### Table of mean nearest-neighbour distance, formation energy, band gap and effective electron mass for crystals that contain nitrogen

The following table covers 8 crystals that contain nitrogen. The mean nearest-neighbour distance, formation energy, band gap and effective electron mass given there were calculated in VASP with MS1.

```json
[
  {"crystal": "MgTiN2", "structure": "I-42d", "mean nearest-neighbour distance (Å)": 1.97, "formation energy (eV/atom)": -1.29, "band gap (eV)": 2.60, "electron mass (mₑ)": 0.85},
  {"crystal": "SiGe3N4O2", "structure": "P1", "mean nearest-neighbour distance (Å)": 1.73, "formation energy (eV/atom)": -0.89, "band gap (eV)": 3.83, "electron mass (mₑ)": 0.37},
  {"crystal": "Mg3BN3", "structure": "P4/mmm", "mean nearest-neighbour distance (Å)": 1.75, "formation energy (eV/atom)": -0.87, "band gap (eV)": 0.62, "electron mass (mₑ)": 0.29},
  {"crystal": "TiZnN2", "structure": "I-42d", "mean nearest-neighbour distance (Å)": 1.96, "formation energy (eV/atom)": -0.85, "band gap (eV)": 1.95, "electron mass (mₑ)": 0.73},
  {"crystal": "BeGeN2", "structure": "I-42d", "mean nearest-neighbour distance (Å)": 1.79, "formation energy (eV/atom)": -0.70, "band gap (eV)": 3.75, "electron mass (mₑ)": 0.38},
  {"crystal": "MgGeN2", "structure": "I-42d", "mean nearest-neighbour distance (Å)": 1.92, "formation energy (eV/atom)": -0.63, "band gap (eV)": 3.07, "electron mass (mₑ)": 0.24},
  {"crystal": "KN3", "structure": "R-3m", "mean nearest-neighbour distance (Å)": 1.61, "formation energy (eV/atom)": -0.09, "band gap (eV)": 4.58, "electron mass (mₑ)": 1.03},
  {"crystal": "LiN3", "structure": "R-3m", "mean nearest-neighbour distance (Å)": 1.45, "formation energy (eV/atom)": -0.06, "band gap (eV)": 4.08, "electron mass (mₑ)": 1.77}
]
```

The band gap is largest for KN3 and smallest for Mg3BN3, at 4.58 eV and 0.62 eV. Crystals with a larger mean nearest-neighbour distance tend, on the whole, to have a smaller band gap. For MgTiN2 and Mg3BN3 the tendency is reversed. The mean nearest-neighbour distance is 1.97 Å for MgTiN2 and 1.75 Å for Mg3BN3, while the band gap is 2.60 eV and 0.62 eV, so that the band gap of MgTiN2 is larger despite its larger mean nearest-neighbour distance. The 3 crystals that contain magnesium have a mean band gap of 2.10 eV, the others one of 3.64 eV.